## Calculated mean nearest-neighbour distance and density for crystals that contain nitrogen

The table lists the mean nearest-neighbour distance and density of 7 crystals that contain nitrogen, calculated with rSCAN in VASP.

| crystal | mean nearest-neighbour distance (Å) | density (g/cm³) |
|---|---|---|
| AlGaAsN (Pmm2) | 2.0956 | 4.81 |
| ScGaInN3 (P3m1) | 2.2115 | 6.75 |
| ScAlGa2N4 (Cmmm) | 2.0797 | 5.78 |
| NbMoCN (C2) | 2.1823 | 8.40 |
| TaN (I4_1md) | 2.2158 | 15.01 |
| TaNb3N4 (C2) | 2.2234 | 9.74 |
| TiGaN2 (P4/mmm) | 2.1008 | 6.27 |

A higher density mostly goes with a larger mean nearest-neighbour distance in this table. ScAlGa2N4 goes against this tendency. Its density is higher than that of AlGaAsN (5.78 g/cm³ against 4.81 g/cm³), yet its mean nearest-neighbour distance, 2.0797 Å, is smaller than the 2.0956 Å of AlGaAsN. Of all the crystals listed, TaNb3N4 has the largest mean nearest-neighbour distance (2.2234 Å) and ScAlGa2N4 the smallest (2.0797 Å).